Listed below are the volume per atom, bulk modulus and density of 10 crystals that contain indium. All values were calculated with r2SCAN+rVV10 using VASP 6.6.1.

| crystal | volume per atom (Å³) | bulk modulus (GPa) | density (g/cm³) |
|---|---|---|---|
| InPt3 (Cu3Au type) | 16.09 | 229 | 18.1 |
| InN (NiAs type) | 12.93 | 177 | 8.3 |
| GaInN2 (R-3m) | 10.96 | 212 | 8.0 |
| ScIn3 (Cu3Au type) | 22.43 | 67 | 7.2 |
| InBi (zinc blende) | 38.09 | 38 | 7.1 |
| InN (wurtzite) | 15.52 | 142 | 6.9 |
| GaInTe2 (P4/mmm) | 27.54 | 51 | 6.6 |
| InAs (Pa-3) | 25.77 | 59 | 6.1 |
| InGeTe3 (P-31m) | 32.00 | 27 | 5.9 |
| GaIn3As4 (P-43m) | 26.68 | 63 | 5.6 |

Crystals with a larger volume per atom tend to have a lower bulk modulus. InPt3 does not follow this tendency. Compared with InN (NiAs type), it has the larger volume per atom (16.09 Å³ against 12.93 Å³), but the higher bulk modulus (229 GPa against 177 GPa). Among the crystals listed, the volume per atom is largest for InBi at 38.09 Å³ and smallest for GaInN2 at 10.96 Å³. The 3 crystals that contain nitrogen have a mean volume per atom of 13.14 Å³, the others one of 26.94 Å³.